Crystals that contain palladium: density, volume per atom and formation energy

The density, volume per atom and formation energy of 8 crystals that contain palladium were calculated with r2SCAN in VASP and are tabulated below. The calculations do not establish whether all of these crystals can be made, and some of them exist only on paper.

\begin{tabular}{lrrrr}
\hline
crystal & structure & density (g/cm³) & volume per atom (Å³) & formation energy (eV/atom) \\
\hline
CoNi12PdPt2 & Fmm2 & 11.32 & 11.6 & -0.01 \\
FePd3 & P4/mmm & 10.83 & 14.4 & -0.14 \\
Cd7Pd3 & Im-3m & 8.74 & 21.0 & -0.20 \\
CoNiPd2Si8 & Pmmm & 5.41 & 14.2 & -0.28 \\
Ni2Pd4GeSn2 & Pm & 10.07 & 15.6 & -0.35 \\
Pd3PtGe4 & Cmc2\_1 & 10.31 & 16.2 & -0.45 \\
Sr4Pd8BiSbAs4P2 & I4mm & 7.64 & 20.6 & -0.80 \\
Cs3PdF5 & P4/mbm & 4.84 & 22.9 & -2.51 \\
\hline
\end{tabular}

Among these crystals the formation energy is highest for CoNi12PdPt2 (-0.01 eV/atom) and lowest for Cs3PdF5 (-2.51 eV/atom). A higher density tends to go with a higher formation energy. Pd3PtGe4 departs from this: its density is higher than that of Cd7Pd3 (10.31 g/cm³ against 8.74 g/cm³), yet its formation energy is lower (-0.45 eV/atom against -0.20 eV/atom).